Calculated mean nearest-neighbour distance and in-plane Young's modulus of single layers

This table gives the mean nearest-neighbour distance and in-plane Young's modulus of 8 single layers. All values were calculated with PBEsol using Quantum ESPRESSO 7.5.

```
crystal  mean nearest-neighbour distance (Å)  in-plane Young's modulus (N/m)
WMoS4                                  2.394                           140.6
PtSe2                                  2.497                            68.7
HfS2                                   2.555                            81.4
ZrS2                                   2.568                            75.5
ZnBr2                                  2.599                            35.3
Sb                                     2.814                            39.1
CdI2                                   2.976                            24.4
PbI2                                   3.213                            13.7
```

The mean nearest-neighbour distance ranges from 2.394 Å for WMoS4 to 3.213 Å for PbI2. There is a general tendency for the mean nearest-neighbour distance to be smaller when the in-plane Young's modulus is higher. For HfS2 and PtSe2, the trend is reversed: HfS2 has the higher in-plane Young's modulus of the two (81.4 N/m and 68.7 N/m), but the mean nearest-neighbour distance of HfS2 (2.555 Å) is larger than that of PtSe2 (2.497 Å).